Calculated effective hole mass, effective electron mass and minimum direct gap for crystals of four elements

This table covers 10 crystals of four elements and gives effective hole mass, effective electron mass and minimum direct gap for each. The values come from PBEsol calculations run in SIESTA. All crystal structures had been relaxed with HSE06 before these calculations. These calculations do not show whether all of these crystals can be made. Some exist only on paper.

```
crystal     structure  hole mass (mₑ)  electron mass (mₑ)  minimum direct gap (eV)
Ba2TaAlO6       Fm-3m           1.129                0.81                     3.56
ScTaPb2O6        I4/m           0.756                0.29                     2.37
Ba2TaAsO6       Fm-3m           0.326                0.62                     2.29
MgZn2CdS4       I-42m           0.436                0.18                     2.10
GaAg2BS4          I-4           0.811                0.20                     1.89
InAg2BS4          I-4           0.753                0.18                     1.43
Zn4CdSe3S2        R3m           0.268                0.11                     1.31
MgAg2SiTe4        I-4           0.296                0.11                     0.97
Sc2In2P3F3         C2           1.285                0.25                     0.55
GaInCu2S4       I-42m           0.270                0.10                     0.40
```

The largest effective electron mass belongs to Ba2TaAlO6 (0.81 mₑ), and the smallest effective electron mass to GaInCu2S4 (0.10 mₑ). Effective electron mass and minimum direct gap go together, as a rule. A larger effective electron mass mostly comes with a larger minimum direct gap. Sc2In2P3F3 breaks the tendency. With 0.25 mₑ, its effective electron mass is larger than the 0.18 mₑ of MgZn2CdS4. Its minimum direct gap of 0.55 eV is smaller than the 2.10 eV of MgZn2CdS4. The 3 crystals that contain oxygen have a mean effective electron mass of 0.57 mₑ. The others average 0.16 mₑ.